This entry holds the band gap and effective hole mass of 10 crystals that contain yttrium, as calculated with r2SCAN in VASP 6.6.1. The crystal structures had been relaxed with PBEsol before these calculations.

| crystal | band gap (eV) | hole mass (mₑ) |
|---|---|---|
| YGa2N3 (Cm) | 1.59 | 2.453 |
| YInSi2O7 (C2) | 4.35 | 2.436 |
| Y2TiGeO6 (R32) | 0.84 | 2.325 |
| YGaN2 (P-4m2) | 0.83 | 1.390 |
| YNbO4 (P-4m2) | 2.07 | 1.370 |
| YScO3 (P-3m1) | 4.08 | 1.259 |
| LaYAl2O6 (P4/mmm) | 3.69 | 0.831 |
| YGaN2 (R-3m) | 2.00 | 0.729 |
| YAl2InN4 (P2/m) | 2.01 | 0.594 |
| YSc3InN5 (Cm) | 1.12 | 0.576 |

The effective hole mass is largest for YGa2N3, with 2.453 mₑ, and smallest for YSc3InN5, with 0.576 mₑ. Sorting by band gap does not bring the effective hole masses into any recognisable order. Y2TiGeO6 and YGaN2 (P-4m2) are almost equal in band gap, at 0.84 eV and 0.83 eV, but clearly apart in effective hole mass, at 2.325 mₑ and 1.390 mₑ.